The table below lists the surface energy and work function of 8 films with (111) faces, calculated with PBE in GPAW.

| crystal | crystal structure | film | surface energy (J/m²) | work function (eV) |
|---|---|---|---|---|
| TeS3(111) | Im-3m | 4.8 Å | 0.009 | 5.877 |
| ZnAl3(111) | Cu3Au type | 9.3 Å | 0.737 | 3.885 |
| Ag(111) | fcc | 21.5 Å | 0.769 | 4.440 |
| LiAl3(111) | Cu3Au type | 20.9 Å | 0.801 | 3.946 |
| Al(111) | fcc | 21.0 Å | 0.858 | 4.021 |
| VAg3(111) | Cu3Au type | 7.2 Å | 0.951 | 4.289 |
| Ir2P(111) | antifluorite | 9.7 Å | 1.817 | 4.942 |
| Co(111) | fcc | 10.2 Å | 2.119 | 5.022 |

Across the table, the surface energy gave no clear indication of the work function. The highest surface energy in the table was found for Co(111), at 2.119 J/m². The lowest surface energy was that of TeS3(111), at 0.009 J/m².